**Crystals that contain sodium, computed minimum direct gaps**

Calculations with HSE06 in VASP gave minimum direct gaps for 11 crystals that contain sodium. The results are listed below. Before these calculations, the structures had been relaxed with PBEsol. The mean atomic mass comes from the formula, not from the calculations.

```
crystal	structure	mean atomic mass (u)	minimum direct gap (eV)
NaAlO2	R-3m	20.5	6.8
NaLiCl2	P4/mmm	25.2	7.0
Na2MoSnO6	R-3	35.7	3.8
NaCuS	P4/nmm	39.5	1.7
NaAlGe	half-Heusler	40.9	0.9
NaAgCl2	P4/mmm	50.4	5.0
NaBr	rock salt	51.4	5.4
Na2Te	antifluorite	57.9	2.9
NaCuTe	P4/nmm	71.4	1.7
NaSbSe2	R-3m	75.7	1.4
Na3SbTe4	I-43m	87.6	0.2
```

Sorted by minimum direct gap, the crystals show a mostly falling mean atomic mass. A crystal with a larger minimum direct gap usually has a lower mean atomic mass. NaBr and NaCuS break the trend. The minimum direct gap is larger for NaBr (5.4 eV) than for NaCuS (1.7 eV). The mean atomic mass is higher for NaBr (51.4 u) than for NaCuS (39.5 u). 3 crystals contain tellurium. Their mean minimum direct gap is 1.6 eV. For the others it is 4.0 eV. NaLiCl2 has the largest minimum direct gap in the table, 7.0 eV. The smallest minimum direct gap belongs to Na3SbTe4, with 0.2 eV.